Tabulated volume per atom and band gap for crystals that contain aluminium

Here we turn to 14 crystals that contain aluminium. Their volume per atom and band gap, as listed in the table, come from calculations with revPBE performed in GPAW 26.7.0. As for the mean atomic mass, it follows from the formula alone and is not a product of the calculations.

```
crystal    structure  volume per atom (Å³)  mean atomic mass (u)  band gap (eV)
GaAlSb2          R3m                  30.6                    85            0.2
Al4SbAs3        Pmm2                  25.5                    57            0.9
Al3SbAsP        Imm2                  25.0                    51            1.2
Ga3AlAs4        P3m1                  24.3                    67            0.4
GaAl3As4       P-43m                  24.1                    56            1.0
Al2GaAsP2       Imm2                  22.2                    43            1.6
YAl2Ge2        P-3m1                  21.5                    58            0.0
Nb3Al2Mo3        R32                  16.5                    78            0.0
Al5Ir           R-3c                  15.5                    55            0.0
AlCo         WC type                  12.6                    43            0.0
AlBPN           P3m1                  11.8                    21            1.3
Al2GaN3        I-4m2                  11.3                    28            2.8
LaLuAl2O6        R32                  11.0                    46            4.9
Al3InN4         Cmmm                   9.8                    31            2.9
```

Broadly speaking, volume per atom and mean atomic mass move together: the crystals whose volume per atom is larger mostly show a higher mean atomic mass. A comparison of Al3SbAsP with Nb3Al2Mo3 runs the other way. With 25.0 Å³ against 16.5 Å³, the volume per atom of Al3SbAsP is larger, while its mean atomic mass, 51 u against 78 u, is lower. A further exception is provided by Al2GaAsP2 and Al5Ir. Although Al2GaAsP2 has the larger volume per atom (22.2 Å³ against 15.5 Å³), its mean atomic mass is lower than that of Al5Ir (43 u against 55 u).

As a rule, revPBE overestimates volumes slightly, so the calculated densities are slightly lower than measured.